The following table gathers 18 crystals of space group P-6m2. For each of them, the density and elastic constant C44 were obtained by calculation with PET-OMat-S in UPET 0.3.1.

```json
[
  {"crystal": "Al7Co", "density (g/cm³)": 3.33, "C44 (GPa)": 1.11},
  {"crystal": "Ni2PI", "density (g/cm³)": 6.81, "C44 (GPa)": 5.30},
  {"crystal": "Na2Be3S4", "density (g/cm³)": 1.82, "C44 (GPa)": 6.40},
  {"crystal": "RbBa2PCl2", "density (g/cm³)": 3.47, "C44 (GPa)": 7.96},
  {"crystal": "AgSn3", "density (g/cm³)": 7.61, "C44 (GPa)": 10.75},
  {"crystal": "CaLiGa", "density (g/cm³)": 2.75, "C44 (GPa)": 15.48},
  {"crystal": "MgNi4Ge", "density (g/cm³)": 7.58, "C44 (GPa)": 16.01},
  {"crystal": "Ge3Pb", "density (g/cm³)": 6.19, "C44 (GPa)": 17.90},
  {"crystal": "Li6CS", "density (g/cm³)": 1.45, "C44 (GPa)": 19.11},
  {"crystal": "Sr2AgAuAs2", "density (g/cm³)": 6.83, "C44 (GPa)": 23.96},
  {"crystal": "Mn2CoRhGe2", "density (g/cm³)": 8.66, "C44 (GPa)": 28.86},
  {"crystal": "RbAl6Au4", "density (g/cm³)": 8.14, "C44 (GPa)": 42.01},
  {"crystal": "CuPd2Sn", "density (g/cm³)": 8.95, "C44 (GPa)": 49.05},
  {"crystal": "Al2Ni7Si2", "density (g/cm³)": 6.64, "C44 (GPa)": 51.89},
  {"crystal": "PdIr4Si", "density (g/cm³)": 17.29, "C44 (GPa)": 53.15},
  {"crystal": "Cr3Fe3Sn2", "density (g/cm³)": 8.29, "C44 (GPa)": 64.97},
  {"crystal": "CoRhRu2", "density (g/cm³)": 11.49, "C44 (GPa)": 107.27},
  {"crystal": "Mn3Pt2Re3", "density (g/cm³)": 17.00, "C44 (GPa)": 126.66}
]
```

As a broad tendency, the crystals with the higher density are also those with the higher elastic constant C44, but the tendency admits exceptions. The tendency does not hold for Ni2PI and Li6CS. Here the crystal with the higher density, Ni2PI (6.81 g/cm³ against 1.45 g/cm³), has the lower elastic constant C44: 5.30 GPa against 19.11 GPa.

Calculations of this kind do not show whether all of these crystals can be made, and some of them exist only on paper.